For each of 13 crystals of three elements, we calculated the volume per atom and density with SevenNet-l3i5, using SevenNet 0.13.0.

```
crystal,volume per atom (Å³),density (g/cm³)
SmAlGe (I4_1md),21.910,6.32
CuPd5Sn6 (P-3m1),20.454,8.85
LiMgAs (half-Heusler),19.979,2.94
MgInNi2 (I4/mmm),14.707,7.24
Bi3AsO7 (P-1),14.599,8.42
CdHgO2 (P4/mmm),14.361,9.97
GeSb2O6 (R3),13.899,5.47
NiSnO3 (R-3),11.569,6.47
Hf2RuN3 (P-3m1),11.292,12.26
Fe2CoO4 (spinel),11.134,5.00
NbAlO4 (P2_12_12),10.553,4.82
ZrTi5N6 (C2/m),10.044,5.71
Hf2V3N5 (R-3m),9.859,9.77
```

Hf2RuN3 has the highest density in the set, at 12.26 g/cm³, while the lowest density belongs to LiMgAs, at 2.94 g/cm³. No clear relation between density and volume per atom shows up in this table. The density of a crystal is its mean atomic mass divided by its volume per atom. With the mass in u and the volume in Å³, multiplying by 1.6605 gives the density in g/cm³. Among the crystals that contain nitrogen, 3 in number, the mean density is 9.25 g/cm³, against 6.55 g/cm³ among the others.